### Results for films that contain silicon: work function and density of states near the Fermi level

The following table holds the work function and density of states near the Fermi level of 12 films that contain silicon. All values come from calculations with PBE in CP2K. We take the crystal structures as relaxed with PBEsol and do not relax them again.

```
crystal         crystal structure                     film  work function (eV)  DOS within 0.2 eV of the Fermi level (states/eV per atom)
TiSi2(001)                   Fddd                   12.8 Å                 3.7                                                      0.579
TiVSi2(010)                  Cmmm                    4.2 Å                 3.9                                                      0.798
CoNiSi2(010)                    –  12 Å, Co at the surface                 4.1                                                      0.505
AlNi3Si2(100)                   –   8 Å, Al at the surface                 4.2                                                      0.547
Ti4Co5Si6(110)                  –   9 Å, Ti at the surface                 4.3                                                      0.639
LuOs2Si2(100)              I4/mmm                    6.2 Å                 4.4                                                      0.758
TaSi3C4(11-20)               P3m1                    4.7 Å                 4.4                                                      0.120
PdSi(001)                    Pnma                    9.2 Å                 4.6                                                      0.445
Pt2SiGe(010)               P2_1/m                    5.5 Å                 4.7                                                      0.464
PdPtSi(010)                  C2/m                    5.9 Å                 4.9                                                      0.337
CoSi2(111)               fluorite                   15.3 Å                 5.1                                                      0.460
NiPt5Si3(010)                Amm2                   16.9 Å                 5.2                                                      0.244
```

- NiPt5Si3(010) gives the largest work function, 5.2 eV. At the other end, TiSi2(001) gives 3.7 eV.
- In most cases a larger work function comes with a lower density of states near the Fermi level.
- A comparison of CoSi2(111) and TaSi3C4(11-20) runs against this tendency. CoSi2(111) has the larger work function of the two (5.1 eV against 4.4 eV), while its density of states near the Fermi level (0.460 states/eV per atom) is higher than that of TaSi3C4(11-20) (0.120 states/eV per atom).
- A further exception appears for LuOs2Si2(100) and CoNiSi2(010). Although LuOs2Si2(100) has the larger work function, with 4.4 eV against 4.1 eV for CoNiSi2(010), the calculation gives LuOs2Si2(100) a density of states near the Fermi level of 0.758 states/eV per atom, which is higher than the 0.505 states/eV per atom of CoNiSi2(010).
- The mean work function is 4.0 eV among the 3 crystals that contain titanium and 4.6 eV among the others.